## Crystals of space group P-3m1 that contain fluorine: band gap, formation energy and mean nearest-neighbour distance

The table lists the band gap, formation energy and mean nearest-neighbour distance of 12 crystals of space group P-3m1 that contain fluorine, all calculated with PBEsol in Quantum ESPRESSO.

| crystal | band gap (eV) | formation energy (eV/atom) | mean nearest-neighbour distance (Å) |
|---|---|---|---|
| Li2MnF6 | 2.21 | -2.659 | 1.85 |
| Ba2CaF6 | 6.42 | -3.913 | 2.48 |
| K2AgF3 | 2.00 | -2.083 | 2.55 |
| BaCa2F6 | 6.69 | -3.890 | 2.35 |
| Cs2HfF6 | 7.44 | -3.485 | 2.24 |
| Cs2ZrF6 | 7.06 | -3.446 | 2.25 |
| SrPb2F6 | 4.64 | -2.892 | 2.51 |
| In2AgF3 | 0.34 | -1.288 | 2.58 |
| Ba2SrF6 | 6.62 | -3.902 | 2.57 |
| Cs2TiF6 | 5.05 | -3.308 | 2.15 |
| K2SnF6 | 5.30 | -2.749 | 2.16 |
| TiTl2F6 | 3.75 | -2.747 | 2.10 |

- The formation energy ranges from -3.913 eV/atom for Ba2CaF6 to -1.288 eV/atom for In2AgF3.
- Where the band gap is larger, the formation energy is usually lower.
- The tendency does not hold for Cs2HfF6 and Ba2CaF6. Of the two, Cs2HfF6 has the larger band gap (7.44 eV against 6.42 eV), while its formation energy is higher: -3.485 eV/atom against -3.913 eV/atom.
- Along the series Cs2TiF6 -3.308 eV/atom, Cs2ZrF6 -3.446 eV/atom, Cs2HfF6 -3.485 eV/atom, where one element moves down its group, the formation energy falls at each step.